**Calculated change in volume per atom and density of states near the Fermi level of point defects in crystals that contain osmium**

Each row of the table belongs to one of 9 point defects in crystals that contain osmium and gives change in volume per atom and density of states near the Fermi level, calculated with r2SCAN in the unnamed plane-wave code.

| crystal | crystal structure | defect | change in volume (%) | DOS within 0.4 eV of the Fermi level (states/eV per atom) |
|---|---|---|---|---|
| ZrOs2 | P6_3/mmc | Hf-doped, cell of 36 atoms | -0.1 | 0.851 |
| LiOsO3 | R-3c | Na-doped, cell of 40 atoms | 1.4 | 0.530 |
| ZrOs | CsCl type | 6.25% Co | -0.3 | 0.207 |
| Li2NbOsO6 | R-3 | Te-doped, cell of 40 atoms | 0.4 | 0.108 |
| OsO3 | ReO3 type | N-doped, cell of 32 atoms | 0.1 | 0.336 |
| Os | hcp | Ru-doped, cell of 36 atoms | -0.1 | 0.569 |
| ThOs2B2 | Fddd | 25% Ir | -0.1 | 0.407 |
| Ba2AlOsO6 | Fm-3m | Sc-doped, cell of 30 atoms | -1.3 | 0.157 |
| LuOs3B2 | P6/mmm | Ru-doped, cell of 36 atoms | -0.1 | 0.554 |

Across the table, the change in volume per atom and the density of states near the Fermi level vary without a clear connection.